# Crystals with the rock-salt structure: calculated band gaps

For 8 crystals with the rock-salt structure, the band gaps were calculated with LDA (VWN) in FLEUR. The results are given in the following table. Prior to these calculations, all structures were relaxed with PBEsol. It should be kept in mind that the mean atomic mass follows from the composition and was not calculated.

```
crystal  band gap (eV)  mean atomic mass (u)
KF                 5.9                  29.0
KCl                4.8                  37.3
KBr                4.1                  59.5
KI                 3.7                  83.0
SnS                0.0                  75.4
TiC                0.0                  29.9
NiH                0.0                  29.9
NiO                0.0                  37.3
```

The mean atomic mass and the band gap of these crystals do not appear to be related in any clear way.